### Crystals of space group P-6m2 that contain germanium: elastic constant C13 and bulk modulus

Using SevenNet 0.13.0 with SevenNet-l3i5, we calculated the elastic constant C13 and bulk modulus for 19 crystals of space group P-6m2 that contain germanium. The table shows what came out.

\begin{tabular}{lrr}
\hline
crystal & C13 (GPa) & bulk modulus (GPa) \\
\hline
Mo2GeC & 141.6 & 196.78 \\
AlCo4Ge & 96.7 & 194.57 \\
Ir6GePb & 183.6 & 179.40 \\
TiCo6SiGe5 & 115.6 & 174.46 \\
Sc2CoGeN4 & 140.1 & 171.38 \\
LuFe6Si3Ge3 & 76.2 & 160.25 \\
Sc2ZnGeN4 & 121.1 & 157.86 \\
Ni4GeSn & 94.5 & 157.63 \\
TiPd4Ge & 102.2 & 154.21 \\
Ni4Si3Ge3 & 126.0 & 147.93 \\
MgCo4Ge & 67.2 & 147.61 \\
HfPd4Ge & 101.6 & 146.64 \\
Hf4AlGeC2 & 99.0 & 137.94 \\
Sc2NiGeN4 & 116.0 & 136.83 \\
In2CdGeO6 & 71.4 & 103.77 \\
MgAu4Ge & 85.9 & 99.16 \\
Sc4AlGeC2 & 63.7 & 97.68 \\
La3ScGe3 & 44.3 & 51.30 \\
Sr4Al3GaGe4 & 22.9 & 42.59 \\
\hline
\end{tabular}

The bulk modulus and the elastic constant C13 mostly rise together here. Not every pair fits. LuFe6Si3Ge3 has a bulk modulus of 160.25 GPa and Sc2NiGeN4 one of 136.83 GPa, so the bulk modulus of LuFe6Si3Ge3 is higher, but the elastic constant C13 of LuFe6Si3Ge3 is lower: 76.2 GPa, compared with 116.0 GPa for Sc2NiGeN4. AlCo4Ge and Ni4Si3Ge3 are another exception: AlCo4Ge has the higher bulk modulus (194.57 GPa against 147.93 GPa), yet its elastic constant C13 is lower, at 96.7 GPa compared with 126.0 GPa.